Longitudinal speed of sound, Poisson's ratio and transverse speed of sound for a set of crystals that contain carbon

Here we look at 12 crystals that contain carbon. Their longitudinal speed of sound, Poisson's ratio and transverse speed of sound were calculated in SevenNet with SevenNet-0, and the table below shows the results. Keep in mind that the mean atomic mass needs no calculation at all: the formula alone determines it.

\begin{tabular}{lrrrrr}
\hline
crystal & structure & longitudinal speed of sound (km/s) & Poisson's ratio & transverse speed of sound (km/s) & mean atomic mass (u) \\
\hline
Hf2TiSi3C6 & P31m & 6.71 & 0.34 & 3.3 & 46.8 \\
TaNbC2 & P-3m1 & 6.34 & 0.28 & 3.5 & 74.5 \\
ZrHfSeC & R3m & 5.13 & 0.29 & 2.8 & 90.2 \\
Nb8CN7 & P-3m1 & 7.37 & 0.36 & 3.5 & 53.3 \\
TiMo2CN2 & P-6m2 & 7.68 & 0.36 & 3.6 & 46.6 \\
SnCO4 & C2 & 4.90 & 0.37 & 2.3 & 32.5 \\
TiCrC & P3m1 & 6.61 & 0.23 & 3.9 & 37.3 \\
TaMoC2 & P-3m1 & 6.39 & 0.33 & 3.2 & 75.2 \\
Ti5CN4 & Immm & 9.65 & 0.27 & 5.4 & 30.7 \\
CaPbB4C4 & I422 & 5.64 & 0.33 & 2.8 & 33.9 \\
SiC & P6\_3mc & 10.81 & 0.25 & 6.2 & 20.0 \\
Ti3TaC4 & Pm-3m & 7.90 & 0.28 & 4.4 & 46.6 \\
\hline
\end{tabular}

On the whole, the transverse speed of sound rises along with the longitudinal speed of sound: where the longitudinal speed of sound is higher, the transverse speed of sound is usually higher too. Not every pair follows the trend. Compare Nb8CN7 and TiCrC: the longitudinal speed of sound is 7.37 km/s for Nb8CN7 and 6.61 km/s for TiCrC, while the transverse speed of sound is 3.5 km/s and 3.9 km/s, so here the transverse speed of sound is lower for the crystal whose longitudinal speed of sound is higher. The transverse speed of sound ranges from 2.3 km/s for SnCO4 up to 6.2 km/s for SiC.